Using GPAW 26.7.0 with PBE, we computed the Debye temperature, elastic constant C33, volume per atom and Young's modulus of 14 crystals of space group P3m1, and the table reports the results.

\begin{tabular}{lrrrr}
\hline
crystal & elastic Debye temperature (K) & C33 (GPa) & volume per atom (Å³) & Young's modulus (GPa) \\
\hline
TaSiC2 & 514.4 & 375.94 & 12.443 & 257.50 \\
YScGaN3 & 572.4 & 365.13 & 11.928 & 228.42 \\
SiGe2 & 408.6 & 154.95 & 22.656 & 125.76 \\
Li3LaAsP & 400.3 & 117.42 & 18.657 & 98.58 \\
Al2BSb2As & 342.7 & 151.25 & 23.974 & 98.41 \\
Al2SbP & 361.0 & 132.70 & 25.182 & 87.89 \\
LaYO3 & 303.8 & 140.36 & 15.222 & 83.49 \\
AlGaSbAs & 298.0 & 119.19 & 26.684 & 82.81 \\
Al3Sb2As & 307.5 & 109.37 & 27.831 & 79.14 \\
AlGaInSb3 & 229.2 & 84.75 & 32.056 & 61.00 \\
Zn2CdSe3 & 231.7 & 98.06 & 25.479 & 57.47 \\
MgZnBeTe3 & 226.3 & 88.07 & 28.658 & 52.35 \\
ZnCd2Te3 & 174.1 & 69.33 & 33.642 & 41.48 \\
Cd2HgTe3 & 139.7 & 58.21 & 36.146 & 31.75 \\
\hline
\end{tabular}

In general, the Young's modulus is higher where the elastic constant C33 is higher, with some exceptions. An example that departs from the trend is LaYO3. Its elastic constant C33 of 140.36 GPa lies above the 117.42 GPa of Li3LaAsP, yet its Young's modulus is lower: 83.49 GPa against 98.58 GPa. The 3 crystals that contain tellurium have a mean elastic constant C33 of 71.87 GPa, the others one of 168.10 GPa.